For 13 crystals that contain nickel, the table gives the formation energy, density and mean nearest-neighbour distance as calculated with PBEsol. The calculations were run in the unnamed code.

```
crystal,structure,formation energy (eV/atom),density (g/cm³),mean nearest-neighbour distance (Å)
Co2Ni2SiGe,P-6m2,-0.37,8.6,2.310
Ni3RuSiGe,Pmn2_1,-0.45,9.0,2.327
Ni2SnBi,P-6m2,-0.17,10.4,2.561
Hf3CoNiSi3,Cmc2_1,-0.93,10.3,2.424
Co3Ni5,P2/m,0.00,9.4,2.430
Ni2ReSn,Heusler,0.27,12.9,2.606
La2NiSiO6,P4/mmm,-2.73,7.1,1.968
VNiPt,Pmmm,-0.45,13.3,2.539
CoNi3Cu8Ag4,P3m1,0.18,9.7,2.517
Fe2Ni4PdIr,Pmmm,0.01,11.4,2.488
ScNi6TeC2S,Pm,-0.16,6.6,1.991
NiCu2,fluorite,0.50,7.9,2.333
NiPdSiGe,Pm,-0.51,8.0,2.355
```

The density mostly follows the mean nearest-neighbour distance, so that a larger mean nearest-neighbour distance tends to come with a higher density. This does not hold for NiCu2 and Co2Ni2SiGe. Although NiCu2 has the larger mean nearest-neighbour distance of the two (2.333 Å against 2.310 Å), its density is lower, at 7.9 g/cm³ against 8.6 g/cm³. The two ends of the mean nearest-neighbour distance column are Ni2ReSn, whose value of 2.606 Å is the largest, and La2NiSiO6, whose value of 1.968 Å is the smallest. Compare Ni2SnBi and VNiPt: the mean nearest-neighbour distance is nearly equal (2.561 Å and 2.539 Å), yet the density differs clearly (10.4 g/cm³ and 13.3 g/cm³).